### Calculated change in volume per atom and gap between filled and empty levels for calcium-doped crystals

For 9 calcium-doped crystals I computed the change in volume per atom and gap between filled and empty levels with PBEsol in the unnamed plane-wave code, and the results are collected in the table below.

| crystal | crystal structure | defect | change in volume (%) | gap between filled and empty levels (eV) |
|---|---|---|---|---|
| MgTe | R3m | Ca-doped, cell of 42 atoms | 1.240 | 2.38 |
| NiO | R-3m | Ca-doped, cell of 28 atoms | 2.982 | 0.59 |
| Mg2AlAgS4 | I-42m | Ca-doped, cell of 64 atoms | 0.932 | 2.30 |
| K4BrCl3 | R-3m | Ca-doped, +1% biaxial strain in the (0001) plane, cell of 32 atoms | 0.647 | 0.00 |
| Lu4Sb3P | Pm-3m | Ca-doped, cell of 32 atoms | 0.955 | 0.00 |
| Cs2SeBr6 | Fm-3m | Ca-doped, cell of 36 atoms | -2.158 | 0.00 |
| SrSiO3 | cubic perovskite | Ca-doped, cell of 40 atoms | -0.800 | 3.08 |
| YScInN3 | P3m1 | Ca-doped, cell of 36 atoms | -0.070 | 0.00 |
| Mg2Ge | antifluorite | Ca-doped, cell of 24 atoms | 2.421 | 0.26 |

The change in volume per atom does not follow the gap between filled and empty levels in any clear way in this set.